The table lists the lattice parameter a and formation energy of 13 crystals of the WC type, as calculated with SevenNet-l3i5 in SevenNet. It should be kept in mind that the mean atomic mass is given by the formula alone.

```
crystal  a (Å)  mean atomic mass (u)  formation energy (eV/atom)
TiS      3.267                  40.0                       -1.50
ScN      3.100                  29.5                       -1.47
TbTe     4.123                 143.3                       -1.33
NbN      2.976                  53.5                       -1.11
NbP      3.314                  61.9                       -1.04
MoP      3.249                  63.5                       -0.71
RuSi     2.945                  64.6                       -0.57
TiAl     2.865                  37.4                       -0.29
IrMo     2.791                 144.1                       -0.23
MoC      2.925                  54.0                       -0.19
CuPt     2.746                 129.3                       -0.14
ZrHf     3.223                 134.9                        0.00
NiCu     2.500                  61.1                        0.02
```

The lattice parameter a ranges from 2.500 Å for NiCu to 4.123 Å for TbTe. Crystals with a larger lattice parameter a tend to have a lower formation energy. An exception is found in ZrHf and TiAl: the lattice parameter a of ZrHf is larger (3.223 Å against 2.865 Å), yet its formation energy is higher (0.00 eV/atom against -0.29 eV/atom). A clear difference in formation energy is found between MoP (-0.71 eV/atom) and ZrHf (0.00 eV/atom), despite a nearly identical lattice parameter a of 3.249 Å and 3.223 Å.